# Formation energy and mean nearest-neighbour distance for a set of crystals that contain hafnium

In this exercise we examine 8 crystals that contain hafnium. The table reports their formation energy and mean nearest-neighbour distance, each calculated with r2SCAN as implemented in VASP.

| crystal | structure | formation energy (eV/atom) | mean nearest-neighbour distance (Å) |
|---|---|---|---|
| HfSnPbC | P3m1 | 0.65 | 2.4582 |
| ScHf2Nb | Pmm2 | 0.08 | 3.0456 |
| HfRuSi | half-Heusler | -0.45 | 2.5987 |
| Hf3Ga2 | P4/mbm | -0.52 | 2.6798 |
| HfTi3Si4 | Pmc2_1 | -0.80 | 2.4946 |
| HfTa2NbO8 | Imm2 | -3.06 | 2.0136 |
| Hf3SnO8 | P2 | -3.39 | 2.0303 |
| Y4HfSi3O14 | R-3m | -3.53 | 1.9106 |

A higher formation energy is generally accompanied by a larger mean nearest-neighbour distance in this table. The tendency does not hold in every case. Compare HfSnPbC and Hf3Ga2: the former has the higher formation energy (0.65 eV/atom against -0.52 eV/atom), but its mean nearest-neighbour distance is smaller (2.4582 Å against 2.6798 Å).